### Crystals of space group I-4: calculated volume per atom and band gap

For 7 crystals of space group I-4, the volume per atom and band gap were calculated with PBEsol, using GPAW, and are summarised in the table.

| crystal | volume per atom (Å³) | band gap (eV) |
|---|---|---|
| ZrHfTiSiO8 | 10.17 | 3.2 |
| ScNO4 | 10.04 | 2.9 |
| AlInCu2S4 | 19.45 | 0.8 |
| MgZnHg2Te4 | 32.37 | 0.5 |
| BeCdGe2As4 | 22.25 | 0.3 |
| GaInCu2Te4 | 28.11 | 0.2 |
| MgAg2GeTe4 | 30.90 | 0.2 |

- The volume per atom and the band gap tend to move in opposite directions, a larger volume per atom usually being accompanied by a smaller band gap.
- The tendency does not hold for MgZnHg2Te4 compared with GaInCu2Te4. With volume per atom values of 32.37 Å³ and 28.11 Å³, their band gaps are 0.5 eV and 0.2 eV, so the band gap of MgZnHg2Te4 is larger.
- At the ends of the range of the volume per atom stand MgZnHg2Te4 (32.37 Å³) and ScNO4 (10.04 Å³).
- If the table is divided, the 3 crystals that contain tellurium give a mean volume per atom of 30.46 Å³, and the others give 15.48 Å³.